**Computed defect formation energy, maximum shift of a host atom and maximum atomic spin moment of selected point defects in crystals that contain tin**

Calculations with PBEsol in the unnamed plane-wave code supplied the defect formation energy, maximum shift of a host atom and maximum atomic spin moment shown below for 7 point defects in crystals that contain tin.

| crystal | crystal structure | defect | defect formation energy (eV) | max. shift of a host atom (Å) | max. spin moment of an atom (μB) |
|---|---|---|---|---|---|
| Al4SnO8 | C2/m | Al vacancy (4-fold site), cell of 38 atoms | 12.33 | 0.26 | 0.4 |
| SnO2 | Pbca | Sn vacancy, cell of 47 atoms | 12.18 | 0.52 | 0.6 |
| GeSnO4 | P2/c | Ge vacancy, cell of 23 atoms | 11.91 | 0.23 | 0.6 |
| Ge2SnN4 | P2_1/m | Ge vacancy (site 1 of 2), cell of 27 atoms | 9.22 | 0.52 | 0.6 |
| Co3Sn2S2 | R-3m | S-on-Co antisite, cell of 28 atoms | 2.85 | 0.55 | 0.4 |
| Ge15Sn | P3m1 | Ge vacancy (site 3 of 15), cell of 47 atoms | 2.22 | 0.62 | 0.0 |
| EuSn3 | Cu3Au type | Eu interstitial, cell of 33 atoms | 0.98 | 0.56 | 6.7 |

Crystals with a larger maximum shift of a host atom tend to have a lower defect formation energy, although the relation is not strict. The tendency does not hold for the Al vacancy in Al4SnO8 and the Ge vacancy in GeSnO4. With a maximum shift of a host atom of 0.26 Å, the Al vacancy in Al4SnO8 exceeds the Ge vacancy in GeSnO4 (0.23 Å), while its defect formation energy of 12.33 eV is higher than the 11.91 eV of the Ge vacancy in GeSnO4. The maximum shift of a host atom is largest for the Ge vacancy in Ge15Sn and smallest for the Ge vacancy in GeSnO4, the two values being 0.62 Å and 0.23 Å.

All defects are taken as neutral, with energies referred to exchange of atoms with the pure elements.